### Computed lattice parameter c and mean nearest-neighbour distance of selected crystals of the CdI2 type

This table holds calculated lattice parameter c and mean nearest-neighbour distance for 7 crystals of the CdI2 type. The calculations were done in the unnamed code at the r2SCAN level. Mind that the mean atomic mass is not calculated here. It is fixed by the chemical formula.

```
crystal  mean atomic mass (u)   c (Å)  mean nearest-neighbour distance (Å)
Sn2O                     84.5  6.6976                               2.4818
CuSn2                   100.3  5.7477                               2.6800
Al2Ru                    51.7  6.2390                               2.5416
Nb2W                    123.2  2.8215                               2.8099
CuPt2                   151.2  6.6127                               2.6251
Cu2Au                   108.0  6.2987                               2.5574
Ta2W                    181.9  2.8445                               2.7917
```

There is a tendency for the mean nearest-neighbour distance to be smaller when the lattice parameter c is larger. The tendency does not hold for CuPt2 and Al2Ru. With 6.6127 Å against 6.2390 Å, CuPt2 has the larger lattice parameter c, but with 2.6251 Å against 2.5416 Å, its mean nearest-neighbour distance is larger.

Of the crystals in the table, Sn2O has the largest lattice parameter c (6.6976 Å) and Nb2W the smallest (2.8215 Å). The mean lattice parameter c is 6.2197 Å for the 3 crystals that contain copper and 4.6506 Å for all others.